Table of densities for crystals that contain neodymium

Calculations with PBE in VASP gave the densities of the 7 crystals that contain neodymium listed here. The column of mean atomic masses was obtained from the formulas, not from the calculations.

```
crystal  structure  mean atomic mass (u)  density (g/cm³)
Nd2Y2Cl       Cmmm                 100.3            3.951
NdBi2S3       P6mm                 109.7            6.829
Nd2CdC2       Cmmm                  85.0            7.607
NdCdC        P-6m2                  89.6            7.749
NdMo          Cmmm                 120.1            8.724
NdHf        P4/nmm                 161.4            9.505
NdHf         Fd-3m                 161.4            9.772
```

The table showed a tendency for crystals of higher density to have a higher mean atomic mass. The tendency did not hold for Nd2CdC2 and Nd2Y2Cl. With a higher density (7.607 g/cm³ against 3.951 g/cm³), Nd2CdC2 nevertheless had the lower mean atomic mass of the two (85.0 u against 100.3 u). The lower density of Nd2Y2Cl compared with Nd2CdC2 came from the larger volume per atom of Nd2Y2Cl, 42.2 Å³ against 18.6 Å³. This outweighed its heavier atoms. The highest density was calculated for NdHf (Fd-3m), at 9.772 g/cm³, and the lowest density for Nd2Y2Cl, at 3.951 g/cm³.